Calculated quantities: maximum atomic spin moments. Set: 11 crystals that contain magnesium. Method: HSE03. Program: the unnamed code. Prior to these calculations, all structures were relaxed with PBEsol. Mean atomic mass is listed for reference. It is determined by the formula and not by the calculations. Whether each of these crystals can actually be made is not determined by such calculations. Some are known only on paper.

```
crystal,structure,max. spin moment of an atom (μB),mean atomic mass (u)
MgMnMo2N4,P-3m1,3.8,40.90
MgZnCuO3,P3m1,0.8,33.54
Mg3Zn2CuO6,P3m1,0.8,30.27
MgCuO2,R-3m,0.7,29.96
Mg3MnZn2O6,P3m1,4.0,29.55
MgCoO2,R-3m,2.6,28.81
MgNiO2,R-3m,1.7,28.75
MgFeO2,R-3m,3.5,28.04
MgCrO2,R-3m,1.7,27.07
Mg5Cu2O7,C2/m,0.8,25.76
MgMnC2O6,R-3,4.3,19.93
```

Of all entries, MgMnC2O6 has the largest maximum atomic spin moment, 4.3 μB, and MgCuO2 the smallest, 0.7 μB. No clear relation between mean atomic mass and maximum atomic spin moment is seen in this table. A close match in mean atomic mass between MgCuO2 and Mg3MnZn2O6 (29.96 u, 29.55 u) is accompanied by a clear difference in maximum atomic spin moment (0.7 μB, 4.0 μB).